## Worked example: minimum direct gap and mean nearest-neighbour distance of crystals that contain molybdenum

In this exercise we work with 15 crystals that contain molybdenum, whose minimum direct gap and mean nearest-neighbour distance were computed at the PBE+D3(BJ) level in GPAW 26.7.0. Unlike the other columns, the mean atomic mass comes from the chemical formula, not from the calculations.

| crystal | structure | minimum direct gap (eV) | mean nearest-neighbour distance (Å) | mean atomic mass (u) |
|---|---|---|---|---|
| W3MoTe4Se4 | Cm | 0.8 | 2.60 | 122.8 |
| MoTe4Br | P-1 | 0.7 | 2.76 | 114.4 |
| WMoTeSe3 | Pmc2_1 | 1.0 | 2.56 | 107.4 |
| WMoSe4 | Cm | 1.2 | 2.53 | 99.3 |
| Mo4Se7S | Pm | 1.0 | 2.49 | 80.7 |
| WMo3Se5S3 | Pm | 1.1 | 2.45 | 80.2 |
| Mo4TeSe3S4 | P3m1 | 0.4 | 2.46 | 73.0 |
| WMoS4 | Pmma | 1.4 | 2.40 | 68.0 |
| WMoS4 | P-3m1 | 1.5 | 2.40 | 68.0 |
| Mo3Se2S4 | P1 | 1.0 | 2.43 | 63.8 |
| Mo3SnSe2S6 | P3m1 | 0.8 | 2.47 | 63.1 |
| Mo2SeS3 | Pmc2_1 | 1.3 | 2.42 | 61.2 |
| WMo3S8 | Pm | 1.2 | 2.41 | 60.7 |
| WMo3S8 | Imm2 | 1.5 | 2.40 | 60.7 |
| WMoO4 | P-6m2 | 1.3 | 2.04 | 57.3 |

The 4 crystals that contain tellurium have a mean minimum direct gap of 0.7 eV. The others average 1.2 eV. Minimum direct gap and mean nearest-neighbour distance tend to move in opposite directions here, a larger minimum direct gap mostly coming with a smaller mean nearest-neighbour distance. Compare WMoTeSe3 with Mo4TeSe3S4. With 1.0 eV against 0.4 eV, WMoTeSe3 has the larger minimum direct gap, and still its mean nearest-neighbour distance is larger: 2.56 Å against 2.46 Å.